**Values of distance to the site's neighbours, maximum gap near the Fermi level and change in volume per atom across point defects in crystals that contain sulfur**

Calculations with PBE in Quantum ESPRESSO give the distance to the site's neighbours, maximum gap near the Fermi level and change in volume per atom of 13 point defects in crystals that contain sulfur, collected in the table.

| crystal | crystal structure | defect | mean distance to neighbours (Å) | max. gap near the Fermi level (eV) | change in volume (%) |
|---|---|---|---|---|---|
| Hg3SeSBr2 | C2 | 16.7% Al | 2.302 | 0.9 | 18.450 |
| KNbSO2 | P4mm | Ba-doped, cell of 30 atoms | 2.946 | 1.8 | -0.150 |
| Zn8SeS7 | Pm | 12.5% Al | 2.327 | 1.6 | 2.189 |
| Zn4SO3 | P-43m | F-doped, cell of 32 atoms | 2.293 | 0.4 | 2.091 |
| Cd4SeS3 | P-43m | P-doped, cell of 32 atoms | 2.525 | 0.7 | -0.019 |
| CdS | R3m | 4.76% N | 2.216 | 0.8 | -2.095 |
| Cd2TeS | P-4m2 | As-doped, cell of 32 atoms | 2.638 | 0.3 | 0.542 |
| Zn6SeS5 | P3m1 | Cd-doped, cell of 36 atoms | 2.530 | 1.4 | 1.504 |
| Zn2SeS | P-4m2 | I-doped, cell of 32 atoms | 2.834 | 1.4 | 4.584 |
| PbS | rock salt | Cl-doped, cell of 32 atoms | 3.136 | 0.3 | 0.850 |
| ZnS | P6_3mc | 6.25% Ga | 2.456 | 1.6 | 1.219 |
| SnPb3S4 | P4/mmm | 25% I | 3.212 | 0.4 | 12.666 |
| Zn3HgSeS3 | P3m1 | Li-doped, cell of 32 atoms | 2.436 | 0.6 | -2.724 |

SnPb3S4 with 25% I has the largest distance to the site's neighbours in the table at 3.212 Å, while CdS with 4.76% N has the smallest at 2.216 Å. The data give no clear link between the maximum gap near the Fermi level and the distance to the site's neighbours.